### Calculated shear modulus and transverse speed of sound for crystals that contain tantalum

We calculated shear modulus and transverse speed of sound for 8 crystals that contain tantalum with PW91 in SIESTA, and the results are collected in the table below. The mean atomic mass in the table is not a calculated result. It follows directly from the formula.

```json
[
  {"crystal": "TaNbP2", "structure": "Imm2", "shear modulus (GPa)": 111.09, "mean atomic mass (u)": 84.0, "transverse speed of sound (km/s)": 3.58},
  {"crystal": "TaCo3", "structure": "Cu3Au type", "shear modulus (GPa)": 134.59, "mean atomic mass (u)": 89.4, "transverse speed of sound (km/s)": 3.29},
  {"crystal": "TaRu3", "structure": "Cu3Au type", "shear modulus (GPa)": 130.10, "mean atomic mass (u)": 121.0, "transverse speed of sound (km/s)": 3.11},
  {"crystal": "TaIr3", "structure": "Cu3Au type", "shear modulus (GPa)": 199.95, "mean atomic mass (u)": 189.4, "transverse speed of sound (km/s)": 3.10},
  {"crystal": "Li2TaNbO6", "structure": "R3", "shear modulus (GPa)": 44.17, "mean atomic mass (u)": 38.4, "transverse speed of sound (km/s)": 2.82},
  {"crystal": "TaInO2", "structure": "P-6m2", "shear modulus (GPa)": 54.46, "mean atomic mass (u)": 81.9, "transverse speed of sound (km/s)": 2.40},
  {"crystal": "Ta2Cu", "structure": "P4/mmm", "shear modulus (GPa)": 51.27, "mean atomic mass (u)": 141.8, "transverse speed of sound (km/s)": 1.98},
  {"crystal": "TaNbBi2", "structure": "Imm2", "shear modulus (GPa)": 43.08, "mean atomic mass (u)": 173.0, "transverse speed of sound (km/s)": 1.88}
]
```

In most cases a higher shear modulus goes along with a higher transverse speed of sound. TaIr3 and TaNbP2 are a case where it does not hold. TaIr3 has 199.95 GPa for shear modulus and TaNbP2 has 111.09 GPa, yet the transverse speed of sound of TaIr3 is lower, at 3.10 km/s against 3.58 km/s.